**Densities of states near the Fermi level of crystals that contain antimony**

For 10 crystals that contain antimony, the table gives the densities of states near the Fermi level as calculated with LDA in FLEUR. Before these calculations, the structures were relaxed with PBE. The mean atomic mass is not a calculated result. It follows from the formula.

```json
[
  {"crystal": "Hf6AlBSb (P-6)", "DOS within 0.2 eV of the Fermi level (states/eV per atom)": 0.49, "mean atomic mass (u)": 137},
  {"crystal": "Ga3Sb2P (I4/mmm)", "DOS within 0.2 eV of the Fermi level (states/eV per atom)": 0.48, "mean atomic mass (u)": 81},
  {"crystal": "In2Sb3 (P-3m1)", "DOS within 0.2 eV of the Fermi level (states/eV per atom)": 0.49, "mean atomic mass (u)": 119},
  {"crystal": "Sr2NbSbO6 (P4/mmm)", "DOS within 0.2 eV of the Fermi level (states/eV per atom)": 0.18, "mean atomic mass (u)": 49},
  {"crystal": "SrSbO3 (cubic perovskite)", "DOS within 0.2 eV of the Fermi level (states/eV per atom)": 0.15, "mean atomic mass (u)": 51},
  {"crystal": "InAu2SnSb2 (R3m)", "DOS within 0.2 eV of the Fermi level (states/eV per atom)": 0.44, "mean atomic mass (u)": 145},
  {"crystal": "AlGa2SbAs2N2 (P3m1)", "DOS within 0.2 eV of the Fermi level (states/eV per atom)": 0.20, "mean atomic mass (u)": 58},
  {"crystal": "In3Sb2P (I4/mmm)", "DOS within 0.2 eV of the Fermi level (states/eV per atom)": 0.62, "mean atomic mass (u)": 103},
  {"crystal": "Al3Sb2P (I4/mmm)", "DOS within 0.2 eV of the Fermi level (states/eV per atom)": 0.46, "mean atomic mass (u)": 59},
  {"crystal": "La2Sb (I4/mmm)", "DOS within 0.2 eV of the Fermi level (states/eV per atom)": 1.40, "mean atomic mass (u)": 133}
]
```

In the table, La2Sb has the highest density of states near the Fermi level, at 1.40 states/eV per atom, and SrSbO3 has the lowest density of states near the Fermi level, at 0.15 states/eV per atom. The mean atomic mass and the density of states near the Fermi level tend to rise together. InAu2SnSb2 and In3Sb2P run against this tendency. InAu2SnSb2 has the higher mean atomic mass, 145 u against 103 u, but its density of states near the Fermi level, 0.44 states/eV per atom, is lower than the 0.62 states/eV per atom of In3Sb2P. The values Al3Sb2P 0.46 states/eV per atom, Ga3Sb2P 0.48 states/eV per atom, In3Sb2P 0.62 states/eV per atom show the density of states near the Fermi level rising at every step down the group.